Calculated elastic constant C33 and shear modulus of crystals of space group P-6m2

The table lists the elastic constant C33 and shear modulus of 10 crystals of space group P-6m2, calculated with PET-OMat-S in UPET.

| crystal | C33 (GPa) | shear modulus (GPa) |
|---|---|---|
| TaNb2C3 | 588.9 | 95 |
| TaMoB4 | 540.5 | 203 |
| LaScO3 | 317.1 | 34 |
| Ti6NbCrC4 | 289.8 | 59 |
| AlCo6P4 | 281.8 | 78 |
| NiPd2IrGe2 | 187.5 | 39 |
| Zr7V | 161.7 | 22 |
| InCu2Sn | 121.1 | 21 |
| Mn2PI | 84.4 | 15 |
| Al2NiAgSn2 | 74.6 | 9 |

TaMoB4 has the highest shear modulus in the table (203 GPa), and Al2NiAgSn2 has the lowest shear modulus (9 GPa). Where the shear modulus is higher, the elastic constant C33 is usually higher too. One case against the trend: for AlCo6P4 the shear modulus is 78 GPa and the elastic constant C33 is 281.8 GPa, for LaScO3 the shear modulus is 34 GPa and the elastic constant C33 is 317.1 GPa. The higher shear modulus here comes with the lower elastic constant C33. These calculations do not show whether all of these crystals can be made. Some exist only on paper.